## Computed maximum shift of a host atom and maximum gap near the Fermi level of lithium interstitials

Below are 12 lithium interstitials. Their maximum shift of a host atom and maximum gap near the Fermi level come from PBEsol calculations carried out in GPAW 26.7.0.

```
crystal   crystal structure                                                                      defect  max. shift of a host atom (Å)  max. gap near the Fermi level (eV)
LiH                    R-3m  Li interstitial, −2.4% biaxial strain in the (111) plane, cell of 55 atoms                          0.449                                2.79
GeS2                  I-42d                                           Li interstitial, cell of 31 atoms                          0.161                                2.16
ZrPtSi         half-Heusler                                           Li interstitial, cell of 25 atoms                          0.071                                1.34
Al3AsP2                Imm2                                           Li interstitial, cell of 31 atoms                          0.070                                1.28
SiC                   I-4m2    Li interstitial, +1% biaxial strain in the (001) plane, cell of 33 atoms                          0.089                                1.06
GaAlAs2                  Cm                                           Li interstitial, cell of 37 atoms                          0.062                                1.02
AlGa4As5                I-4                                           Li interstitial, cell of 31 atoms                          0.067                                0.70
K2GeAs2                Ibam                                           Li interstitial, cell of 31 atoms                          0.488                                0.68
AlGa5As6                 Pm                                           Li interstitial, cell of 25 atoms                          0.071                                0.60
Si                  diamond                                           Li interstitial, cell of 55 atoms                          0.083                                0.46
Si3Ge7                  R3m                                           Li interstitial, cell of 31 atoms                          0.104                                0.40
In3AsP2                P3m1                                           Li interstitial, cell of 25 atoms                          0.080                                0.23
```

The maximum gap near the Fermi level and the maximum shift of a host atom vary here without a clear connection. The maximum shift of a host atom ranges from 0.062 Å for the Li interstitial in GaAlAs2 to 0.488 Å for the Li interstitial in K2GeAs2.